Calculated effective electron mass, band gap and effective hole mass of crystals that contain cadmium

Take 8 crystals that contain cadmium. Their effective electron mass, band gap and effective hole mass, as listed below, were obtained from LDA calculations in SIESTA 5.4.2. All structures had already been relaxed with r2SCAN. The values here were calculated on those structures.

| crystal | structure | electron mass (mₑ) | band gap (eV) | hole mass (mₑ) |
|---|---|---|---|---|
| ZnCd4Te4Se | R3m | 0.04 | 0.310 | 0.11 |
| MgZn2Cd2Te5 | R3m | 0.07 | 0.719 | 0.21 |
| Al4CdAs4Se | R3m | 0.10 | 1.458 | 0.25 |
| MnCd3Te4 | Pmm2 | 0.11 | 0.797 | 0.22 |
| CdGeO3 | R-3c | 0.18 | 1.005 | 1.87 |
| Cd2HgF6 | P-3m1 | 0.35 | 1.886 | 2.99 |
| MgCdSi2P4 | I-4 | 0.41 | 1.386 | 0.34 |
| ZnCd5W2N8 | P1 | 0.78 | 1.359 | 1.29 |

Cd2HgF6 has the largest band gap here, 1.886 eV. ZnCd4Te4Se has the smallest, 0.310 eV. Put the band gap next to the effective hole mass. Where the band gap is larger, the effective hole mass is mostly larger as well. Compare Al4CdAs4Se with CdGeO3. The band gap is 1.458 eV for Al4CdAs4Se and 1.005 eV for CdGeO3. The effective hole mass is 0.25 mₑ for Al4CdAs4Se and 1.87 mₑ for CdGeO3. So here the trend breaks, since the effective hole mass of Al4CdAs4Se is smaller. Group the crystals. The 3 that contain tellurium have a mean band gap of 0.609 eV. The remaining ones have a mean of 1.419 eV.